Crystals that contain scandium: minimum direct gaps

For 9 crystals that contain scandium, the minimum direct gaps were calculated with G0W0@PBEsol, using VASP, and are collected in the table that follows. All structures entered the calculations in the form obtained from an earlier relaxation with r2SCAN. It should be kept in mind that the mean atomic mass follows from the formula alone and is not a computed result.

```
crystal                    mean atomic mass (u)  minimum direct gap (eV)
ScAl2InN4 (P2/m)                             34                    3.203
ScAlO3 (cubic perovskite)                    24                    4.123
ScAlO3 (P4/mbm)                              24                    4.276
Sc3AlInN5 (Cm)                               35                    2.844
ScAl2BiO6 (P4/mmm)                           40                    3.836
Na3ScF6 (Fm-3m)                              23                    9.452
ScAlO3 (R-3c)                                24                    6.423
ScAlO3 (C2/c)                                24                    6.433
Sc3AlN4 (Pmmm)                               27                    1.258
```

Among these crystals, Na3ScF6 has the largest minimum direct gap and Sc3AlN4 the smallest. On the whole, crystals with a larger minimum direct gap have a lower mean atomic mass.

One exception is ScAl2BiO6. Its minimum direct gap of 3.836 eV exceeds the 1.258 eV of Sc3AlN4, while its mean atomic mass, at 40 u, is higher than that of Sc3AlN4, at 27 u. For the 3 crystals that contain nitrogen, the mean minimum direct gap amounts to 2.435 eV, compared with 5.757 eV for the remainder of the table.